## Computed mean nearest-neighbour distance, lattice parameter b and shear modulus across a set of crystals of space group Pmmm that contain palladium

All values of mean nearest-neighbour distance, lattice parameter b and shear modulus in this table come from EAM calculations performed with LAMMPS on 10 crystals of space group Pmmm that contain palladium.

```
crystal        mean nearest-neighbour distance (Å)  b (Å)  shear modulus (GPa)
PdPt3                                         2.75  3.909                64.27
CoNiPdPt                                      2.61  3.785                59.47
FeCoPd2                                       2.65  3.694                59.02
Pd5Pt                                         2.74  3.888                57.27
Fe2Co3Pd3                                     2.59  3.744                56.40
FePd3                                         2.66  3.798                55.49
Fe2Ni2PdPt3                                   2.60  3.778                54.13
Fe2Co2Ni2PdPt                                 2.56  3.631                53.37
FeCo2Pd                                       2.52  3.593                49.23
Fe2CoPd                                       2.54  3.578                43.42
```

With 3.909 Å, PdPt3 shows the largest lattice parameter b in the table, while the smallest lattice parameter b, 3.578 Å, belongs to Fe2CoPd. Crystals with a larger lattice parameter b tend to have a larger mean nearest-neighbour distance as well. An exception is Fe2Ni2PdPt3: its lattice parameter b (3.778 Å) is larger than that of FeCoPd2 (3.694 Å), yet its mean nearest-neighbour distance, 2.60 Å, is smaller than that of FeCoPd2 (2.65 Å). On average, crystals that contain iron (7 of them) show a lattice parameter b of 3.688 Å, and the others one of 3.861 Å.